## Calculated band gap, electron affinity and surface energy of films with (100) faces that contain sulfur

For 7 films with (100) faces that contain sulfur we calculated the band gap, electron affinity and surface energy with PBE, using SIESTA, and collected the results in the table below.

| crystal | crystal structure | film | band gap (eV) | electron affinity (eV) | surface energy (J/m²) |
|---|---|---|---|---|---|
| K2S3(100) | Cmc2_1 | 7.3 Å | 1.679 | 2.565 | 0.275 |
| Cd4HgS5(100) | I-4m2 | 8.4 Å | 1.581 | 4.241 | 0.375 |
| Pb2SeS(100) | Pmmn | 8.6 Å | 1.273 | 3.350 | 0.308 |
| Nb2S5(100) | C2 | 7.8 Å | 0.948 | 5.168 | 0.048 |
| Sn2SeS(100) | Pmn2_1 | 6.2 Å | 0.815 | 4.190 | 0.434 |
| La4S3N2(100) | Pnnm | 13.6 Å | 0.740 | 2.002 | 1.080 |
| Pb4TeS3(100) | C2/m | 7.1 Å | 0.459 | 4.606 | 0.622 |

The band gap and the surface energy mostly move in opposite directions: a larger band gap usually comes with a lower surface energy. Compare Cd4HgS5(100) with Nb2S5(100). Although Cd4HgS5(100) has the larger band gap (1.581 eV, against 0.948 eV), its surface energy of 0.375 J/m² is higher than the 0.048 J/m² of Nb2S5(100). La4S3N2(100) has the highest surface energy in the table, at 1.080 J/m². The lowest surface energy belongs to Nb2S5(100), at 0.048 J/m².